**Films that contain titanium: calculated surface energy and density of states near the Fermi level**

The following values of surface energy and density of states near the Fermi level were obtained from PBE calculations in GPAW for 8 films that contain titanium.

| crystal | crystal structure | film | surface energy (J/m²) | DOS within 0.2 eV of the Fermi level (states/eV per atom) |
|---|---|---|---|---|
| HfTiN2(110) | P4/mmm | 11.1 Å | 1.28 | 0.409 |
| HfTiSi2(100) | Pmn2_1 | 5.6 Å | 1.84 | 0.523 |
| TiGe2(010) | Fddd | 8.7 Å | 1.26 | 0.552 |
| TiPtSi2(010) | Pmc2_1 | 14.0 Å | 1.28 | 0.612 |
| TiNbB2(010) | Amm2 | 9.9 Å | 3.50 | 0.648 |
| TiMoN2(11-20) | P-6m2 | 5.8 Å | 2.06 | 0.871 |
| Ti2Pd(110) | I4/mmm | 11.0 Å | 1.93 | 1.260 |
| TiNi4W(100) | C2/m | 3.9 Å | 2.48 | 1.363 |

The density of states near the Fermi level ranges from 0.409 states/eV per atom for HfTiN2(110) to 1.363 states/eV per atom for TiNi4W(100). On the whole, a higher density of states near the Fermi level goes together with a higher surface energy in this table. The tendency does not hold for every pair. For Ti2Pd(110), the density of states near the Fermi level is higher than for TiNbB2(010) (1.260 states/eV per atom and 0.648 states/eV per atom), but the surface energy is lower (1.93 J/m² and 3.50 J/m²).